The table that follows reports the maximum atomic spin moment and density of states near the Fermi level of 11 films that contain nickel, each calculated with PBE in VASP.

| crystal | crystal structure | film | max. spin moment of an atom (μB) | DOS within 0.2 eV of the Fermi level (states/eV per atom) |
|---|---|---|---|---|
| Al2CoNi(001) | Cmcm | 8.2 Å | 0.002 | 0.58 |
| NbNi2Mo(001) | – | 11 Å, Nb at the surface | 0.027 | 1.20 |
| KNi2S2(101) | I4/mmm | 3.7 Å | 0.176 | 0.67 |
| Ni2Cu3(001) | Immm | 12.7 Å | 0.346 | 1.04 |
| Ni2Pt(100) | Immm | 6.7 Å | 0.837 | 1.59 |
| FeNiB2(010) | Amm2 | 7.3 Å | 2.085 | 0.56 |
| FeNi(11-20) | R-3m | 3.8 Å | 2.915 | 1.11 |
| FeNiPt2(110) | P4/mmm | 3.8 Å | 3.201 | 1.31 |
| MnFeCoNi(110) | P4mm | 4.1 Å | 3.619 | 0.68 |
| MnNi(110) | P4/mmm | 6.1 Å | 3.758 | 0.75 |
| MnGaNi2(100) | I4/mmm | 3.8 Å | 3.910 | 0.59 |

The maximum atomic spin moment ranges from 0.002 μB for Al2CoNi(001) up to 3.910 μB for MnGaNi2(100). The data give no clear sign that the maximum atomic spin moment depends on the density of states near the Fermi level in this set. Al2CoNi(001) and MnGaNi2(100) have nearly the same density of states near the Fermi level (0.58 states/eV per atom and 0.59 states/eV per atom), but their maximum atomic spin moment differs clearly, at 0.002 μB and 3.910 μB. For the 3 crystals that contain manganese, the mean maximum atomic spin moment comes to 3.762 μB, against 1.199 μB for all others.